Here we have 8 crystals of three elements, and the table gives their effective hole mass, effective electron mass and minimum direct gap as we calculate them with optB88-vdW in SIESTA. The structures used here were not relaxed with the same method. They had been relaxed with PBE first. Do not count the mean atomic mass among the results. You can work it out from the formula.

```
crystal            mean atomic mass (u)  hole mass (mₑ)  electron mass (mₑ)  minimum direct gap (eV)
Ta3Al3N8 (R-3m)                    52.6           0.663               0.399                      1.6
HfSiC2 (P3m1)                      57.6           0.847               0.609                      1.0
AlInP2 (P3m1)                      50.9           0.284               0.389                      1.3
Y4AlN5 (R-3m)                      45.3           0.404               0.231                      1.0
LuYO3 (P-3m1)                      62.4           1.112               0.838                      4.2
LuScO3 (P-3m1)                     53.6           0.885               1.186                      3.9
Sc4InN5 (C2/m)                     36.5           0.511               0.422                      1.4
Li4AgBr5 (I4/mmm)                  53.5           0.533               0.380                      3.5
```

Now compare effective hole mass and effective electron mass. Crystals with a larger effective hole mass mostly have a larger effective electron mass as well. This is a tendency, not a strict rule. Not every pair follows the trend. For Ta3Al3N8 the effective hole mass is 0.663 mₑ and the effective electron mass is 0.399 mₑ. For Sc4InN5 they are 0.511 mₑ and 0.422 mₑ. So Ta3Al3N8 has the larger effective hole mass, but its effective electron mass is smaller. For LuScO3 the effective electron mass is 1.186 mₑ. No crystal in the table goes above that. For Y4AlN5 it is 0.231 mₑ, and none goes below.